## Calculated maximum gap near the Fermi level and substitution energy of bismuth-doped crystals that contain selenium

For 15 bismuth-doped crystals that contain selenium, the maximum gap near the Fermi level and substitution energy were calculated with PBEsol. The calculations were performed with GPAW, and the results are collected in the table.

| crystal | crystal structure | defect | max. gap near the Fermi level (eV) | substitution energy (eV) |
|---|---|---|---|---|
| Ag2SnPbSe4 | I-4 | Bi-doped, cell of 32 atoms | 0.4 | 0.86 |
| ZnCu2SiSe4 | I-4 | Bi-doped, cell of 32 atoms | 0.3 | 1.41 |
| Cd5TeSe4 | Imm2 | Bi-doped, cell of 30 atoms | 0.7 | 1.93 |
| CaY2Te2Se2 | P2/m | Bi-doped, cell of 28 atoms | 0.2 | 3.30 |
| PtSeS | – | Bi-doped, sheet, cell of 36 atoms | 1.1 | 1.30 |
| Zn3Cd2Te2Se3 | R3m | Bi-doped, cell of 30 atoms | 0.2 | 2.20 |
| Al2CdSe4 | I-4 | Bi-doped, cell of 35 atoms | 1.5 | 2.24 |
| Sb2Te2Se | – | Bi-doped, sheet, cell of 35 atoms | 0.8 | 0.75 |
| Ge4SnTe4Se | Cm | Bi-doped, cell of 30 atoms | 0.2 | 0.93 |
| K2CdSe2O6 | R-3m | Bi-doped, cell of 44 atoms | 3.4 | 2.20 |
| K2Se | I4/mmm | Bi-doped, +1.5% biaxial strain in the (001) plane, cell of 24 atoms | 1.0 | 3.12 |
| MgSc2Se4 | I4_1/amd | Bi-doped, cell of 28 atoms | 0.8 | 3.10 |
| Zn2TeSe | P-4m2 | Bi-doped, cell of 32 atoms | 0.5 | 2.06 |
| CdHgSeS | R3m | Bi-doped, cell of 28 atoms | 0.3 | 1.61 |
| SiSnSe2S2 | C2 | Bi-doped, +3% biaxial strain in the (001) plane, cell of 30 atoms | 0.9 | 2.25 |

Bi-doped Zn3Cd2Te2Se3 and Bi-doped Al2CdSe4 have nearly the same substitution energy (2.20 eV and 2.24 eV), but their maximum gaps near the Fermi level differ clearly (0.2 eV and 1.5 eV). For the crystals in the table, the substitution energy gives no clear indication of the maximum gap near the Fermi level. All defects were treated as neutral. Their energies are given for exchange of atoms with the pure elements.